The table lists the birefringence and minimum direct gap of 11 crystals that contain aluminium. All values were calculated with PBEsol in the unnamed plane-wave code.

```
crystal      structure  birefringence, extraordinary less ordinary index  minimum direct gap (eV)
AlB3P4           P-43m                                             0.000                     0.83
AlAgSiS4           I-4                                            -0.002                     2.99
Al2BN3            P3m1                                            -0.014                     4.45
LaAlO3            R-3c                                            -0.018                     3.97
AlGaIn2O6        P-6m2                                            -0.027                     2.12
Mg2AlAgTe4       I-42m                                            -0.053                     1.66
AlInO3             R32                                            -0.077                     2.80
La2AlInO6          R-3                                            -0.086                     4.28
ScAlBN3           P3m1                                            -0.110                     2.68
LiAl3As2Se2      P-4m2                                            -0.173                     1.76
AlGaS5             I-4                                            -0.665                     2.13
```

The minimum direct gap ranges from 0.83 eV for AlB3P4 to 4.45 eV for Al2BN3. The birefringence does not predict the minimum direct gap here. No clear tendency is visible.